**Work function and mean nearest-neighbour distance in a set of films with (0001) faces**

Using revPBE in SIESTA, the work function and mean nearest-neighbour distance were calculated for 8 films with (0001) faces, and these values make up the table below.

```
crystal,crystal structure,film,work function (eV),mean nearest-neighbour distance (Å)
Rh(0001),hcp,4.4 Å,4.83,2.661
CoCu2(0001),P-3m1,19.0 Å,4.73,2.541
Ag2Au(0001),CdI2 type,14.5 Å,4.36,2.959
SnSb(0001),–,"7 Å, Sn at the surface",4.17,2.943
InPb(0001),–,"12 Å, In at the surface",3.73,3.539
Pb(0001),–,"12 Å, Pb at the surface",3.39,3.507
LiPb(0001),–,"12 Å, Li at the surface",2.45,3.153
NaPb(0001),–,"12 Å, Na at the surface",2.21,3.539
```

In most cases, the crystals with a larger work function are the ones whose mean nearest-neighbour distance is smaller, so the two properties tend to change in opposite directions. One exception can be seen when comparing InPb(0001) with LiPb(0001). Although InPb(0001) has the larger work function (3.73 eV against 2.45 eV), its mean nearest-neighbour distance of 3.539 Å is larger than that of LiPb(0001), which is 3.153 Å.